Table of crystals of space group Pm-3m that contain tellurium with their mean nearest-neighbour distance, formation energy and density

For 9 crystals of space group Pm-3m that contain tellurium, the table gives the mean nearest-neighbour distance, formation energy and density that PET-OMat-S calculations in UPET yield.

```
crystal   mean nearest-neighbour distance (Å)  formation energy (eV/atom)  density (g/cm³)
Li3TaTe4                                 2.98                        0.31              5.6
Ag3SbTe4                                 2.99                        0.06              7.4
Li3VTe4                                  2.99                        0.03              4.5
GeSn3Te4                                 3.16                       -0.22              6.2
Mg4TeSe3                                 2.82                       -1.09              4.3
Ca4Te3S                                  3.13                       -1.70              3.9
Ca4TeSe3                                 3.04                       -1.90              3.9
Sr4TeSe3                                 3.21                       -1.96              4.5
Ba4TeSe3                                 3.40                       -1.96              4.8
```

Of all entries, Ba4TeSe3 has the largest mean nearest-neighbour distance, at 3.40 Å, and Mg4TeSe3 the smallest mean nearest-neighbour distance, at 2.82 Å. In most cases, a crystal with a larger mean nearest-neighbour distance shows a lower formation energy. The tendency does not hold for Ag3SbTe4 and Mg4TeSe3. Although Ag3SbTe4 has a larger mean nearest-neighbour distance (2.99 Å against 2.82 Å), its formation energy is higher than that of Mg4TeSe3 (0.06 eV/atom against -1.09 eV/atom). Another exception comes from GeSn3Te4 and Ca4TeSe3. The mean nearest-neighbour distance of GeSn3Te4 is larger (3.16 Å versus 3.04 Å), yet GeSn3Te4 has a higher formation energy than Ca4TeSe3, with -0.22 eV/atom compared with -1.90 eV/atom. The mean nearest-neighbour distance grows steadily as we replace one element by the next one down its group: Mg4TeSe3 2.82 Å, Ca4TeSe3 3.04 Å, Sr4TeSe3 3.21 Å, Ba4TeSe3 3.40 Å.